### Table of shear modulus and elastic constant C44 for crystals that contain gallium

Below are shear modulus and elastic constant C44 of 9 crystals that contain gallium. All values were calculated with SevenNet-0 in SevenNet.

```
crystal        structure  shear modulus (GPa)  C44 (GPa)
LiGaSe2            I-42d                   15      21.53
Gd2GaAu2P          P-6m2                   20      21.55
AlGaSbAs            P3m1                   21      20.23
Al3GaIn2P5N         P31m                   30      28.03
Ba3VGa3Si2O14       P321                   41      49.21
GaInSn2O6             R3                   45      45.46
AlGaCu2O4          P-3m1                   57      24.16
Sc2AlGaO6          P-6m2                   86     110.74
Sc2GaN3            P-3m1                   89      88.34
```

On the whole, shear modulus follows elastic constant C44: the higher the elastic constant C44, the higher the shear modulus, with exceptions. Compare Ba3VGa3Si2O14 and AlGaCu2O4. Ba3VGa3Si2O14 has a higher elastic constant C44 (49.21 GPa vs 24.16 GPa), but its shear modulus is lower: 41 GPa vs 57 GPa. These results do not tell whether every crystal here can be made, and some exist only on paper.